A survey of lattice parameters a in crystals of space group P3m1

Here we compare 6 crystals of space group P3m1 in terms of their lattice parameters a. The values were computed with PBE+D3(BJ), using GPAW. Only the mean atomic mass is not a calculated quantity here. It is determined by the chemical formula.

| crystal | mean atomic mass (u) | a (Å) |
|---|---|---|
| WMoSeS3 | 76 | 3.180 |
| NbMoSeS3 | 61 | 3.256 |
| W2Sn2SeS7 | 76 | 3.376 |
| TaWTeSe3 | 122 | 3.395 |
| Hf5Te3Se7 | 122 | 3.758 |
| Ga4Tl4Se5S3 | 99 | 3.878 |

The lattice parameter a is largest for Ga4Tl4Se5S3 (3.878 Å) and smallest for WMoSeS3 (3.180 Å). As a rule, crystals with a larger lattice parameter a also tend to have a higher mean atomic mass, though the tendency is not strict.

The tendency breaks down for Ga4Tl4Se5S3 and TaWTeSe3: Ga4Tl4Se5S3 has the larger lattice parameter a of the two (3.878 Å against 3.395 Å), yet its mean atomic mass (99 u) is lower than that of TaWTeSe3 (122 u). For the 3 crystals that contain tungsten, the lattice parameter a averages 3.317 Å. The other crystals in the table average 3.631 Å. It is instructive to look at W2Sn2SeS7 and TaWTeSe3. Their lattice parameter a hardly differs (3.376 Å, 3.395 Å), but the mean atomic mass of W2Sn2SeS7 is 76 u and that of TaWTeSe3 is 122 u.

Calculations of this kind do not tell us whether all of these crystals can be made, and some of them exist only on paper.